For 12 crystals of space group P2/m, the formation energy and maximum zone-centre phonon frequency without LO shift were calculated with PET-MAD-S 1.6+D3(BJ) using UPET 0.3.1, and the results are collected in the following table.

```
crystal     formation energy (eV/atom)  max. phonon at Γ, no LO shift (cm⁻¹)
SbAsTeSe2                      −0.1017                                   217
GeSnS4                         −0.4634                                   379
CaMgZn4As4                     −0.6249                                   234
ZrPtSn2Se8                     −0.6816                                   238
HfPtSe4                        −0.9015                                   225
TiPtS4                         −0.9862                                   360
ZrSnS4                         −1.2118                                   346
HfSnS4                         −1.2149                                   339
MgZnBr4                        −1.5367                                   287
YSc2GaN4                       −1.6372                                   677
YSc2InN4                       −1.6480                                   628
YSc2AlN4                       −1.8694                                   704
```

A tendency can be seen for the maximum zone-centre phonon frequency without LO shift to be lower in crystals whose formation energy is higher. Against this trend, GeSnS4 has a higher formation energy than MgZnBr4 (−0.4634 eV/atom and −1.5367 eV/atom), but a maximum zone-centre phonon frequency without LO shift that is higher, 379 cm⁻¹ as opposed to 287 cm⁻¹. The formation energy spans from −1.8694 eV/atom for YSc2AlN4 up to −0.1017 eV/atom for SbAsTeSe2.